The table lists the density of states near the Fermi level, Fermi velocity and mean nearest-neighbour distance of 14 crystals that contain silver, calculated with r2SCAN in VASP 6.6.1.

\begin{tabular}{lrrrr}
\hline
crystal & structure & DOS within 0.2 eV of the Fermi level (states/eV per atom) & mean Fermi velocity (×10⁵ m/s) & mean nearest-neighbour distance (Å) \\
\hline
SrAgO2 & P4/mmm & 0.15 & 8.421 & 2.2487 \\
CuAg & P4/nmm & 0.27 & 11.304 & 2.5864 \\
AlCuAg2 & Cm & 0.26 & 10.689 & 2.6120 \\
GaAgTeSe & Cm & 0.36 & 6.663 & 2.6241 \\
AlAg2 & I4/mmm & 0.21 & 12.741 & 2.7284 \\
ZrNbAg2 & Amm2 & 0.87 & 3.472 & 2.7348 \\
Li2AgSn & Heusler & 0.28 & 10.988 & 2.8096 \\
AgSbSe2 & P4/mmm & 0.27 & 4.011 & 2.8197 \\
MgAg & Cmcm & 0.29 & 12.198 & 2.8234 \\
CdAg2Au & Heusler & 0.27 & 14.025 & 2.8624 \\
GaAgTe2 & R-3m & 0.50 & 6.375 & 2.8932 \\
HfAg3 & Cu3Au type & 1.05 & 3.625 & 2.9700 \\
InAgSb2 & C2/m & 0.48 & 9.752 & 2.9844 \\
InAgSn2 & C2/m & 0.41 & 10.597 & 3.0198 \\
\hline
\end{tabular}

In general, the density of states near the Fermi level is higher where the mean nearest-neighbour distance is larger. An exception is AgSbSe2: its mean nearest-neighbour distance is larger than that of GaAgTeSe (2.8197 Å against 2.6241 Å), yet its density of states near the Fermi level is lower (0.27 states/eV per atom against 0.36 states/eV per atom). The same deviation occurs for CdAg2Au relative to ZrNbAg2. The larger mean nearest-neighbour distance belongs to CdAg2Au (2.8624 Å vs. 2.7348 Å), but its density of states near the Fermi level is lower (0.27 states/eV per atom vs. 0.87 states/eV per atom). InAgSn2 has the largest mean nearest-neighbour distance of all entries, 3.0198 Å, while SrAgO2 has the smallest mean nearest-neighbour distance, 2.2487 Å. Although the mean nearest-neighbour distance of AlAg2 (2.7284 Å) is close to that of ZrNbAg2 (2.7348 Å), their density of states near the Fermi level differs markedly: 0.21 states/eV per atom against 0.87 states/eV per atom.